# Maximum atomic spin moment, substitution energy and distance to the site's neighbours of cobalt-doped crystals

The table lists the maximum atomic spin moment, substitution energy and distance to the site's neighbours of 7 cobalt-doped crystals. All values were calculated with PBEsol in VASP.

```json
[
  {"crystal": "Ag", "crystal structure": "hcp", "defect": "Co-doped, cell of 36 atoms", "max. spin moment of an atom (μB)": 1.725, "substitution energy (eV)": 1.5, "mean distance to neighbours (Å)": 2.818},
  {"crystal": "RbNiCl3", "crystal structure": "P6_3/mmc", "defect": "Co-doped, cell of 30 atoms", "max. spin moment of an atom (μB)": 2.441, "substitution energy (eV)": 0.2, "mean distance to neighbours (Å)": 2.392},
  {"crystal": "FePd", "crystal structure": "R-3m", "defect": "Co-doped, cell of 32 atoms", "max. spin moment of an atom (μB)": 2.863, "substitution energy (eV)": 0.0, "mean distance to neighbours (Å)": 2.643},
  {"crystal": "AlF3", "crystal structure": "R-3c", "defect": "Co-doped, cell of 32 atoms", "max. spin moment of an atom (μB)": 3.135, "substitution energy (eV)": 8.0, "mean distance to neighbours (Å)": 1.897},
  {"crystal": "Ir", "crystal structure": "fcc", "defect": "Co-doped, cell of 27 atoms", "max. spin moment of an atom (μB)": 0.791, "substitution energy (eV)": 0.1, "mean distance to neighbours (Å)": 2.686},
  {"crystal": "PtRu", "crystal structure": "R-3m", "defect": "Co-doped, +1% biaxial strain in the (0001) plane, cell of 32 atoms", "max. spin moment of an atom (μB)": 1.664, "substitution energy (eV)": 0.0, "mean distance to neighbours (Å)": 2.722},
  {"crystal": "ZnO", "crystal structure": "zinc blende", "defect": "Co-doped, cell of 32 atoms", "max. spin moment of an atom (μB)": 2.489, "substitution energy (eV)": 1.9, "mean distance to neighbours (Å)": 1.950}
]
```

In most pairs of crystals, the one with the larger maximum atomic spin moment has the smaller distance to the site's neighbours. Co-doped Ag and Co-doped Ir go against this. Although Co-doped Ag has the larger maximum atomic spin moment of the two (1.725 μB and 0.791 μB), its distance to the site's neighbours of 2.818 Å is larger than the 2.686 Å of Co-doped Ir. Co-doped Ag has the largest distance to the site's neighbours in the table, 2.818 Å. The smallest distance to the site's neighbours belongs to Co-doped AlF3, at 1.897 Å. The defects carry no charge. Atoms removed or added are exchanged with the pure elements.